Calculated width of the top valence band and band gap of crystals that contain lead

The table lists width of the top valence band and band gap for 9 crystals that contain lead. All values were calculated with r2SCAN in the unnamed plane-wave code.

```
crystal,structure,top valence band width (eV),band gap (eV)
PbSe,rock salt,3.2,0.7
PbS,rock salt,3.5,0.7
PbTe,rock salt,2.8,1.1
PbS,P6_3/mmc,2.0,1.7
PbTiO3,cubic perovskite,1.3,1.9
PbTiO3,P4mm,1.6,2.1
CsPbCl3,Amm2,1.7,2.7
PbZrO3,Amm2,1.2,3.1
PbF2,fluorite,2.2,4.9
```

PbS (rock salt) has the largest width of the top valence band in the table, 3.5 eV. The smallest width of the top valence band belongs to PbZrO3, with 1.2 eV. Where the width of the top valence band is larger, the band gap is mostly smaller. PbF2 does not follow this. Its width of the top valence band is larger than that of PbTiO3 (cubic perovskite), 2.2 eV against 1.3 eV. Yet its band gap is larger: 4.9 eV against 1.9 eV. Going down the group, the width of the top valence band falls steadily: PbS (rock salt) 3.5 eV, PbSe 3.2 eV, PbTe 2.8 eV.